# Calculated minimum direct gaps for crystals of space group P-3m1

For 10 crystals of space group P-3m1 we calculated the minimum direct gaps with LDA in FLEUR, and the results are gathered in the table below. These calculations start from structures that had already been relaxed with PBE. The mean atomic mass is included for reference and is fixed by the formula, not by any calculation.

```
crystal     mean atomic mass (u)  minimum direct gap (eV)
BaMg2Bi2                  120.78                      0.4
CdPb2Te2Se                143.50                      0.6
CaMg2Sb2                   66.44                      1.3
RbAgI2                    111.78                      1.9
ScAlCu2O4                  32.88                      2.2
RbAgCl2                    66.06                      2.3
Li2ZrN2                    26.62                      2.3
Al2GaN3                    27.62                      2.5
LaYAl2O6                   37.78                      3.5
BaSr2Hf3O9                 66.14                      3.7
```

The minimum direct gap ranges from 0.4 eV for BaMg2Bi2 up to 3.7 eV for BaSr2Hf3O9. The minimum direct gap and the mean atomic mass broadly move in opposite directions here, with a larger minimum direct gap typically paired with a lower mean atomic mass. The tendency does not hold for BaSr2Hf3O9 and Li2ZrN2. Although the minimum direct gap of BaSr2Hf3O9 is larger (3.7 eV against 2.3 eV), its mean atomic mass is higher than that of Li2ZrN2 (66.14 u against 26.62 u).